Listed below are 11 crystals of four elements together with their band gaps, as obtained from calculations with WC in Elk. Prior to these calculations, the structures had been relaxed with PBEsol. Unlike the other columns, the mean atomic mass is derived from the formula alone and not from the calculations.

```
crystal,mean atomic mass (u),band gap (eV)
TiAlCoRh (P4mm),59,0.00
HfTa2WSi4 (Pm),105,0.00
AlGaSbAs (R3m),73,0.35
Pd3PtRu2Si3 (Amm2),89,0.00
ZnSiAsP (I2_12_12_1),50,1.02
Zn2CdHgS4 (Cm),72,0.76
ScAl2InN4 (P4mm),34,0.53
Ta2CoCuSn2 (P3m1),120,0.00
LiGaAuPt (F-43m),117,0.00
Al4SbAsP2 (Pmm2),46,0.44
Al2In2Sb3As (Cmm2),90,0.21
```

Taken as a group, the 4 crystals that contain arsenic have a mean band gap of 0.51 eV, against 0.18 eV for the rest of the table. Ordering the crystals by mean atomic mass shows that the band gap mostly runs the other way. Those with a higher mean atomic mass usually have a smaller band gap. Against this tendency, Al2In2Sb3As has a higher mean atomic mass than TiAlCoRh (90 u and 59 u) but a larger band gap (0.21 eV and 0.00 eV).

With WC, calculated band gaps tend to be smaller than the measured values.